## Density and volume per atom of crystals with the fluorite structure that contain oxygen

For 7 crystals with the fluorite structure that contain oxygen we calculated the density and volume per atom with PET-MAD-S 1.6, using UPET. The results are collected in the table below. The mean atomic mass follows from the formula, so it does not depend on the method used.

```
crystal	density (g/cm³)	mean atomic mass (u)	volume per atom (Å³)
SiO2	4.3	20.03	7.761
PO2	4.0	20.99	8.699
TiO2	4.8	26.62	9.211
GeO2	6.4	34.88	8.992
ZrO2	6.2	41.07	10.944
SnO2	7.7	50.24	10.898
BiO2	9.8	80.33	13.574
```

Of the crystals listed, BiO2 has the largest volume per atom (13.574 Å³) and SiO2 has the smallest volume per atom (7.761 Å³). The table shows a positive tendency between volume per atom and mean atomic mass. A larger volume per atom mostly comes with a higher mean atomic mass. TiO2 and GeO2 go against this tendency. The volume per atom of TiO2 (9.211 Å³) is larger than that of GeO2 (8.992 Å³), yet its mean atomic mass (26.62 u) is lower than the mean atomic mass of GeO2 (34.88 u). Take SiO2 7.761 Å³, GeO2 8.992 Å³, SnO2 10.898 Å³. Here one element steps down its group each time, and the volume per atom goes up every time.